Crystals of space group Pm that contain oxygen: calculated effective hole mass and volume per atom

Here we have 13 crystals of space group Pm that contain oxygen, and for each of them the effective hole mass and volume per atom as calculated with r2SCAN. The calculations were run in VASP 6.6.1.

```json
[
  {"crystal": "TaNbAs2O10", "hole mass (mₑ)": 1.791, "volume per atom (Å³)": 11.4},
  {"crystal": "LaYH2O4", "hole mass (mₑ)": 2.199, "volume per atom (Å³)": 12.2},
  {"crystal": "SiGe2SnO8", "hole mass (mₑ)": 1.365, "volume per atom (Å³)": 9.6},
  {"crystal": "ZrHfGe2O8", "hole mass (mₑ)": 2.356, "volume per atom (Å³)": 11.4},
  {"crystal": "La3In4BiO12", "hole mass (mₑ)": 2.844, "volume per atom (Å³)": 14.0},
  {"crystal": "Mg2ZnCd5O8", "hole mass (mₑ)": 0.544, "volume per atom (Å³)": 14.6},
  {"crystal": "MgZn6CdO8", "hole mass (mₑ)": 0.722, "volume per atom (Å³)": 12.4},
  {"crystal": "HfW2SnO10", "hole mass (mₑ)": 2.109, "volume per atom (Å³)": 12.8},
  {"crystal": "Hf2SiPbO8", "hole mass (mₑ)": 2.076, "volume per atom (Å³)": 11.6},
  {"crystal": "ZrWO5", "hole mass (mₑ)": 1.937, "volume per atom (Å³)": 13.7},
  {"crystal": "LaLuAl2O6", "hole mass (mₑ)": 1.702, "volume per atom (Å³)": 12.1},
  {"crystal": "Nb2VSbO10", "hole mass (mₑ)": 2.182, "volume per atom (Å³)": 13.1},
  {"crystal": "WPbO5", "hole mass (mₑ)": 1.933, "volume per atom (Å³)": 13.8}
]
```

No crystal in the table exceeds La3In4BiO12 in effective hole mass, which reaches 2.844 mₑ there, and none falls below Mg2ZnCd5O8, at 0.544 mₑ. In this set, the effective hole mass does not follow the volume per atom in any recognisable way.